## The defect formation energy and density of states near the Fermi level of beryllium vacancies

Using VASP with r2SCAN, the defect formation energy and density of states near the Fermi level were calculated for 6 beryllium vacancies, and the results are gathered in the table.

```
crystal,crystal structure,defect,defect formation energy (eV),DOS within 0.4 eV of the Fermi level (states/eV per atom)
ZrBe5,P6/mmm,"Be vacancy (8-fold site), cell of 53 atoms",2.4,0.3
ScBe5,P6/mmm,"Be vacancy (6-fold site), cell of 35 atoms",1.4,0.3
Be2AlGaIr4,R-3m,"Be vacancy, cell of 31 atoms",2.8,0.4
ZrHfBe10,P6/mmm,"Be vacancy (site 3 of 3), cell of 35 atoms",2.7,0.3
HfBe2,P6/mmm,"Be vacancy, cell of 35 atoms",1.5,0.5
TiBe12,I4/mmm,"Be vacancy (14-fold site), cell of 51 atoms",1.7,0.2
```

At one end of the range sits the Be vacancy in HfBe2, with a density of states near the Fermi level of 0.5 states/eV per atom. At the other end is the Be vacancy in TiBe12, with 0.2 states/eV per atom. The defect formation energy does not follow the density of states near the Fermi level in any clear way across this set.